Here are the density of states near the Fermi level and maximum atomic spin moment I calculated for 17 crystals that contain manganese, using PW91 as implemented in FLEUR MaX-R8.1. The crystal structures themselves had been relaxed beforehand with PBE.

\begin{tabular}{lrr}
\hline
crystal & DOS within 0.2 eV of the Fermi level (states/eV per atom) & max. spin moment of an atom (μB) \\
\hline
Mn3Co3Ge2 (Amm2) & 1.11 & 1.910 \\
MnAl2Ag (P4/mmm) & 0.45 & 2.061 \\
Mn3Ni3Ge2 (Amm2) & 0.93 & 2.181 \\
MnAl2Cu (P4/mmm) & 0.41 & 2.184 \\
Mn3ZnC (Pm-3m) & 0.65 & 2.215 \\
Mn3Ru3Ge2 (Amm2) & 0.91 & 2.566 \\
MnGaCo2 (Heusler) & 0.58 & 2.700 \\
Mn6Cd2CN (P4/mmm) & 0.74 & 3.031 \\
Mn3Co2Ni (P-3m1) & 0.72 & 3.167 \\
Mn2Sb (P4/nmm) & 0.93 & 3.241 \\
MnFeCoNi (Pmmm) & 0.96 & 3.250 \\
MnCoNi3Pd3 (Pmm2) & 1.09 & 3.740 \\
LaMnPb2 (I4/mmm) & 0.80 & 3.840 \\
MnFePd6 (P4/mmm) & 0.75 & 3.867 \\
MnFeO2 (I4\_1/amd) & 0.69 & 4.088 \\
MnIr3N (Pm-3m) & 0.84 & 4.098 \\
MnZnO2 (I4\_1/amd) & 0.08 & 4.294 \\
\hline
\end{tabular}

Sorting the table by density of states near the Fermi level does not bring the maximum atomic spin moment into any recognisable order.